### Table of distance to the site's neighbours, change in volume per atom and density of states near the Fermi level for bismuth-doped crystals

For 9 bismuth-doped crystals we computed the distance to the site's neighbours, change in volume per atom and density of states near the Fermi level with r2SCAN+rVV10 in the unnamed plane-wave code, and the results are collected in the table.

```
crystal     crystal structure                      defect  mean distance to neighbours (Å)  change in volume (%)  DOS within 0.4 eV of the Fermi level (states/eV per atom)
Zr3TiTe7Se               P3m1  Bi-doped, cell of 36 atoms                           2.9915                -0.776                                                      0.412
Hf3WSe8                  Pmm2  Bi-doped, cell of 24 atoms                           3.1656                 0.510                                                      0.451
MnCo2Sn               Heusler  Bi-doped, cell of 32 atoms                           2.5977                 0.947                                                      0.479
ThGeSe                 I4/mmm  Bi-doped, cell of 30 atoms                           3.1009                 1.355                                                      0.219
MnGe2Te4                 R-3m  Bi-doped, cell of 28 atoms                           3.0197                 2.917                                                      0.390
ThRh2Si2               I4/mmm  Bi-doped, cell of 25 atoms                           2.6858                 3.532                                                      0.528
TiW2CN2                 P-6m2  Bi-doped, cell of 24 atoms                           2.3602                 3.962                                                      0.317
HfNi2Si2               I4/mmm  Bi-doped, cell of 25 atoms                           2.5203                 4.685                                                      0.461
VO2                      Pnma  Bi-doped, cell of 24 atoms                           2.3274                11.997                                                      0.336
```

Most crystals with a larger distance to the site's neighbours show a smaller change in volume per atom, but this holds as a tendency rather than a rule. An example that breaks the trend is Bi-doped ThGeSe, which has a larger distance to the site's neighbours than Bi-doped Zr3TiTe7Se (3.1009 Å and 2.9915 Å) but a change in volume per atom that is larger (1.355 % and -0.776 %).

The 3 crystals that contain selenium have a mean distance to the site's neighbours of 3.0860 Å, the others one of 2.5852 Å. The largest distance to the site's neighbours belongs to Bi-doped Hf3WSe8 (3.1656 Å), the smallest distance to the site's neighbours to Bi-doped VO2 (2.3274 Å).